In the following table you will find 12 crystals with the zinc-blende structure together with their formation energy and lattice parameter a. All of these numbers were calculated with MACE-MPA-0 in MACE.

| crystal | formation energy (eV/atom) | a (Å) |
|---|---|---|
| InP | −0.231 | 5.9792 |
| MgSe | −1.264 | 6.0065 |
| MgTe | −0.903 | 6.4887 |
| CdS | −0.646 | 5.9479 |
| MgO | −2.736 | 4.6036 |
| AlSb | −0.168 | 6.2085 |
| ScAs | −0.890 | 6.1540 |
| WN | 0.102 | 4.5650 |
| TlAs | 0.130 | 6.2861 |
| MgS | −1.421 | 5.7068 |
| MnSi | 0.667 | 5.3218 |
| CuBr | −0.372 | 5.7466 |

The highest formation energy in the table belongs to MnSi, at 0.667 eV/atom, and the lowest to MgO, at −2.736 eV/atom. If I sort the crystals by lattice parameter a, the formation energies show no clear pattern along the list. Averaged over the 4 crystals that contain magnesium, the formation energy is −1.581 eV/atom, compared with −0.176 eV/atom for the remaining crystals. MgO and WN have nearly the same lattice parameter a, 4.6036 Å and 4.5650 Å, but clearly different formation energies: −2.736 eV/atom and 0.102 eV/atom.